Calculated surface energy, electron affinity, ionisation energy and band gap for films with (110) faces that contain phosphorus

The table lists the surface energy, electron affinity, ionisation energy and band gap of 10 films with (110) faces that contain phosphorus. All values were calculated with PBE in the unnamed code.

```
crystal       crystal structure    film  surface energy (J/m²)  electron affinity (eV)  ionisation energy (eV)  band gap (eV)
Cu2P2O7(110)               C2/m   5.2 Å                  0.324                   6.692                    7.00           0.31
AlP(110)            zinc blende  15.6 Å                  0.898                   4.456                    5.72           1.26
BP(110)             zinc blende  11.3 Å                  1.971                   5.312                    5.56           0.24
MgSiP2(110)               I-42d  16.2 Å                  0.779                   4.273                    5.44           1.17
ZnGeP2(110)               I-42d   5.8 Å                  0.764                   5.080                    5.41           0.33
GaP(110)            zinc blende   7.8 Å                  0.740                   4.084                    5.39           1.30
InP(110)            zinc blende  12.6 Å                  0.586                   4.197                    5.20           1.00
AlB2P3(110)              Cmc2_1  10.3 Å                  1.102                   4.108                    5.15           1.05
In2AsP(110)               I-42d   8.6 Å                  0.505                   4.076                    5.07           0.99
LiZnP(110)         half-Heusler  18.3 Å                  0.588                   2.919                    4.12           1.20
```

No clear tendency links the electron affinity to the surface energy in these data. The surface energy ranges from 0.324 J/m² for Cu2P2O7(110) to 1.971 J/m² for BP(110).